Calculations with PBE in the unnamed plane-wave code gave the volume per atom and density of states at the Fermi level listed here. The table holds 9 crystals that contain indium. The mean atomic mass is not a calculated result. It follows from the formula.

| crystal | volume per atom (Å³) | DOS at the Fermi level (states/eV per atom) | mean atomic mass (u) |
|---|---|---|---|
| Ta2InMo (Heusler) | 18.232 | 1.601 | 143.2 |
| InMo (CsCl type) | 18.195 | 0.957 | 105.4 |
| CaInAs (P-62m) | 26.087 | 0.523 | 76.6 |
| InBSbAs (R3m) | 21.811 | 0.371 | 80.6 |
| GaInGeSe4 (I-4m2) | 23.941 | 0.339 | 81.9 |
| ScTiIn2O6 (I4/m) | 12.205 | 0.247 | 41.8 |
| InGeBiSe4 (I-4m2) | 26.807 | 0.225 | 101.8 |
| In2PN (R3m) | 21.001 | 0.141 | 68.7 |
| GaInAsN (R3m) | 19.648 | 0.122 | 68.4 |

The highest density of states at the Fermi level in the table belongs to Ta2InMo. The lowest belongs to GaInAsN. Mean atomic mass and density of states at the Fermi level tend to go together. Where the mean atomic mass is higher, the density of states at the Fermi level is usually higher too. InGeBiSe4 and CaInAs are one exception. The mean atomic mass of InGeBiSe4 is higher (101.8 u against 76.6 u). But its density of states at the Fermi level is lower (0.225 states/eV per atom against 0.523 states/eV per atom). Volumes from PBE are usually slightly larger than measured ones, and densities slightly lower.